## Table of minimum optical phonon frequency, density and lattice parameter a for crystals of space group P2_13

The table below lists the minimum optical phonon frequency, density and lattice parameter a of 7 crystals of space group P2_13, as I calculated them with LDA in SIESTA. The mean atomic mass is listed for reference and follows from the formula alone.

| crystal | min. optical phonon at Γ (cm⁻¹) | density (g/cm³) | mean atomic mass (u) | a (Å) |
|---|---|---|---|---|
| SnSO | 104.45 | 5.880 | 55.59 | 5.732 |
| HfSO | 108.50 | 8.609 | 75.52 | 5.591 |
| RhSi | 117.12 | 8.617 | 65.50 | 4.657 |
| IrSi | 119.01 | 14.013 | 110.15 | 4.709 |
| RuSi | 164.01 | 8.400 | 64.58 | 4.674 |
| CoSi | 208.42 | 6.983 | 43.51 | 4.358 |
| FeSi | 214.08 | 6.640 | 41.97 | 4.379 |

In most pairs of crystals, the one with the larger lattice parameter a has the lower minimum optical phonon frequency. I note IrSi and RhSi as one departure from the rule. The lattice parameter a of IrSi (4.709 Å) is larger than that of RhSi (4.657 Å), and still its minimum optical phonon frequency, 119.01 cm⁻¹, is higher than 117.12 cm⁻¹. Of the crystals listed, FeSi has the highest minimum optical phonon frequency (214.08 cm⁻¹) and SnSO the lowest minimum optical phonon frequency (104.45 cm⁻¹).